### Densities calculated for crystals that contain molybdenum

Calculations with PBE, run in VASP 6.6.1, gave the densities of 10 crystals that contain molybdenum, which are listed in the table. Unlike the other columns, the mean atomic mass did not come from the calculations. It followed directly from the formula.

| crystal | mean atomic mass (u) | density (g/cm³) |
|---|---|---|
| Mo2Br (cubic Laves) | 90.60 | 8.1 |
| MoSi5 (P-6m2) | 39.40 | 4.4 |
| TaAu2Mo2 (P-3m1) | 153.36 | 13.4 |
| MoH3 (P6_3/m) | 24.74 | 6.1 |
| MoH5 (F-43m) | 16.83 | 5.8 |
| Mo3Si (P6_3/mmc) | 78.98 | 8.7 |
| Cr2MoGe6 (Immm) | 70.64 | 8.1 |
| Mo2Sn3 (Pm-3m) | 109.61 | 6.7 |
| Mo3H (Cu3Au type) | 72.21 | 8.7 |
| Os3Mo (Cu3Au type) | 166.66 | 18.9 |

The highest density in the table was found for Os3Mo (18.9 g/cm³), the lowest density for MoSi5 (4.4 g/cm³). The mean atomic mass and the density mostly rose together: crystals with a higher mean atomic mass generally showed a higher density. Comparing Mo2Sn3 with Mo3H went against the tendency: the mean atomic mass of Mo2Sn3 was higher (109.61 u against 72.21 u), yet its density was lower (6.7 g/cm³ against 8.7 g/cm³). We traced the lower density of Mo2Sn3 to its volume per atom of 27.24 Å³, against 13.73 Å³ for Mo3H. Its heavier atoms were not enough to offset this.